**Maximum atomic spin moment and band gap for a set of crystals of space group I4_1md that contain oxygen**

r2SCAN calculations in VASP gave the maximum atomic spin moment and band gap listed here for 6 crystals of space group I4_1md that contain oxygen. Unlike the other columns, the mean atomic mass is fixed by the formula.

```
crystal	max. spin moment of an atom (μB)	mean atomic mass (u)	band gap (eV)
VSiO4	1.03	23.84	1.1
HfVO4	1.04	48.90	0.0
TiVO4	1.05	27.13	0.0
NbVO4	1.80	34.64	0.3
TaVO4	1.84	49.31	0.5
TaCrO4	2.85	49.49	1.9
```

Where the maximum atomic spin moment is larger, the mean atomic mass tends to be higher too. Compare TiVO4 and HfVO4: the maximum atomic spin moment is 1.05 μB against 1.04 μB, so larger for TiVO4, but the mean atomic mass of TiVO4, 27.13 u, is lower than the 48.90 u of HfVO4. The maximum atomic spin moment hardly separates VSiO4 (1.03 μB) from HfVO4 (1.04 μB), but the mean atomic mass does: 23.84 u against 48.90 u.